The data set covers 8 films that contain zinc. Their surface energy and band gap are computed values, from PBEsol calculations run in SIESTA.

```
crystal          crystal structure    film  surface energy (J/m²)  band gap (eV)
ZnCu2(100)                  I4/mmm   5.3 Å                   1.96           0.00
ZnAl2Ga2Pt(010)                R3m   8.4 Å                   1.25           0.00
ZnCdO2(11-20)                 P3m1  10.1 Å                   0.91           0.76
Li3ZnSn(11-20)                 R3m   6.8 Å                   0.87           0.00
ZnP2(001)                 P4_12_12   4.6 Å                   0.66           1.60
Zn5Se4S(100)                 I-4m2   4.0 Å                   0.43           2.88
Mg2ZnHgSe4(010)                 Cm   8.4 Å                   0.40           2.05
Zn3Te2Se(100)                 Imm2   4.2 Å                   0.36           2.90
```

On the whole, surface energy and band gap move in opposite directions: where the surface energy is higher, the band gap tends to be smaller. The trend does not hold for ZnCdO2(11-20) and Li3ZnSn(11-20). Although ZnCdO2(11-20) has the higher surface energy of the two (0.91 J/m² versus 0.87 J/m²), its band gap of 0.76 eV is larger than that of Li3ZnSn(11-20) (0.00 eV). Averaged over the 3 entries that contain selenium, the band gap is 2.61 eV, compared with 0.47 eV for the rest.